Values of electron–phonon coupling constant, formation energy and electron mean free path at 300 K for 8 crystals that contain molybdenum are given below. They were computed with the unnamed code using PBEsol.

```
crystal           electron–phonon coupling λ  formation energy (eV/atom)  electron mean free path at 300 K (nm)
TaW5Mo2 (I4/mmm)                        0.23                       -0.05                                     21
VMo7 (P4/mmm)                           0.33                       -0.06                                     13
WMoSiGe (Pmm2)                          0.24                       -0.11                                     12
Al5Mo (R-3c)                            0.30                       -0.24                                     12
AlMo3 (Immm)                            0.56                       -0.09                                      4
MoB2 (I4_1/amd)                         1.20                       -0.35                                      3
Mo2N (P-31m)                            0.93                       -0.42                                      2
TiMoN (I4_1md)                          0.97                       -0.96                                      2
```

Crystals with a higher formation energy tend to have a longer electron mean free path at 300 K. AlMo3 and Al5Mo do not follow this tendency. The formation energy of AlMo3 is higher (-0.09 eV/atom vs. -0.24 eV/atom), yet its electron mean free path at 300 K is shorter than that of Al5Mo (4 nm vs. 12 nm). Among the crystals listed, formation energy is highest for TaW5Mo2 and lowest for TiMoN, with -0.05 eV/atom and -0.96 eV/atom respectively.